## Density and volume per atom of crystals with the cubic Laves structure that contain lead

The density and volume per atom of 8 crystals with the cubic Laves structure that contain lead were calculated with PBE. The program was VASP 6.6.1. The results are in the table.

```
crystal  density (g/cm³)  volume per atom (Å³)
SrPb2               7.72                 35.99
Au2Pb              14.98                 22.21
Ir2Pb              17.39                 18.83
TlPb2               9.99                 34.28
Pb2Cl               7.75                 32.13
Sn2Pb               8.12                 30.30
IrPb2              12.76                 26.31
HfPb2              11.47                 28.60
```

The volume per atom and the density mostly move in opposite ways. A crystal with a larger volume per atom usually has a lower density. The trend fails for TlPb2 and Pb2Cl. Their volume per atom values are 34.28 Å³ and 32.13 Å³. Their density values are 9.99 g/cm³ and 7.75 g/cm³. The density of TlPb2 is higher, although its volume per atom is larger.

Density equals mean atomic mass divided by volume per atom. For TlPb2 the mean atomic mass is 206 u. For Pb2Cl it is 150 u. This difference outweighs the larger volume per atom of TlPb2, and so TlPb2 is denser. The density ranges from 7.72 g/cm³ for SrPb2 to 17.39 g/cm³ for Ir2Pb.